Table of formation energies, calculated with PBEsol in the unnamed code, covering 6 crystals that contain lead. Mean atomic mass comes straight from the formula, not from the calculations.

```
crystal     structure  formation energy (eV/atom)  mean atomic mass (u)
PbZrO3           Amm2                       -2.52                 69.28
PbS       zinc blende                       -0.28                119.63
PbSb2Te4         R-3m                       -0.18                137.30
PbSe             Cmcm                       -0.49                143.09
PbSe      zinc blende                       -0.27                143.09
PbTe      zinc blende                       -0.08                167.40
```

There is a general tendency here for a higher mean atomic mass to go with a higher formation energy. The trend fails for PbSe (Cmcm) and PbSb2Te4. Although the mean atomic mass of PbSe (Cmcm) is higher (143.09 u, against 137.30 u), its formation energy is lower, at -0.49 eV/atom against -0.18 eV/atom. The highest formation energy in the table is that of PbTe (-0.08 eV/atom), the lowest that of PbZrO3 (-2.52 eV/atom). Moving one element down its group gives PbS -0.28 eV/atom, PbSe (zinc blende) -0.27 eV/atom, PbTe -0.08 eV/atom, a rise in the formation energy at every step.